Listed here are 9 crystals of two elements together with their density and electron mean free path at 300 K. The calculations used r2SCAN as implemented in the unnamed plane-wave code.

```
crystal     structure  density (g/cm³)  electron mean free path at 300 K (nm)
Ti2N            P-31m              5.0                                    2.0
In3Rh2          P-3m1              9.5                                    7.6
Pt3Re          I4/mmm             21.4                                    7.7
Ga2Pt    antifluorite             10.6                                    8.0
Ga2Au    antifluorite              9.8                                   11.0
VMo3             Immm              9.4                                   17.8
CsAu2          P6/mmm              8.8                                   19.0
LiPd        CsCl type              7.3                                   42.0
Ag3Pd          I4/mmm             10.8                                   63.0
```

Sorting the table by density leaves the electron mean free path at 300 K without any clear pattern. Of all entries, Ag3Pd has the longest electron mean free path at 300 K (63.0 nm) and Ti2N the shortest (2.0 nm).